### Shear modulus, elastic constant C11 and transverse speed of sound in a set of crystals of space group Pm-3m

Listed here are 9 crystals of space group Pm-3m together with their shear modulus, elastic constant C11 and transverse speed of sound, each value having been calculated at the r2SCAN level in VASP.

| crystal | shear modulus (GPa) | C11 (GPa) | transverse speed of sound (km/s) |
|---|---|---|---|
| TiCr3N4 | 194.2 | 586.0 | 5.76 |
| AlIn3N4 | 120.3 | 309.8 | 3.99 |
| WO | 115.2 | 571.8 | 2.85 |
| YIn3N4 | 108.5 | 292.0 | 3.76 |
| Sc3InC | 88.6 | 225.4 | 4.38 |
| Sc3AlO | 68.8 | 193.2 | 4.42 |
| Y3InP4 | 53.6 | 187.2 | 3.41 |
| K3TeF | 15.8 | 48.2 | 2.29 |
| Ti3TlN | 14.6 | 168.7 | 1.34 |

As a rule, those crystals whose shear modulus is higher also have a transverse speed of sound that is higher. An exception is WO compared with Sc3AlO. Its shear modulus is higher: 115.2 GPa versus 68.8 GPa. Its transverse speed of sound is lower: 2.85 km/s versus 4.42 km/s. At the upper end of the range of transverse speeds of sound stands TiCr3N4 with 5.76 km/s, and at the lower end Ti3TlN with 1.34 km/s.